The Young's modulus, bulk modulus and lattice parameter a of crystals of space group Pnnm

Set out below are the Young's modulus, bulk modulus and lattice parameter a of 8 crystals of space group Pnnm. Every value was calculated with SevenNet, using SevenNet-0.

```
crystal    Young's modulus (GPa)  bulk modulus (GPa)  a (Å)
CoB4                         199               209.1  4.594
AlGaCu2O4                    154               163.1  5.108
CuPdSn2                       59                98.3  5.298
CoCuSn2                       77                95.5  5.152
NiCuSn2                       51                88.8  5.101
Ca3In2P4                      63                52.5  6.478
Ca3In2Bi4                     25                31.0  6.858
Ca3In2Sb4                     24                31.0  6.837
```

There is a general tendency for the Young's modulus to be higher in those crystals whose bulk modulus is higher. Compare CuPdSn2 with CoCuSn2. With 98.3 GPa against 95.5 GPa, CuPdSn2 has a higher bulk modulus, yet its Young's modulus of 59 GPa is lower than the 77 GPa of CoCuSn2. A mean Young's modulus of 37 GPa is found for the 3 crystals that contain indium, and one of 108 GPa for the remaining crystals. At 199 GPa, the Young's modulus of CoB4 is the highest in the table, whereas that of Ca3In2Sb4, at 24 GPa, is the lowest.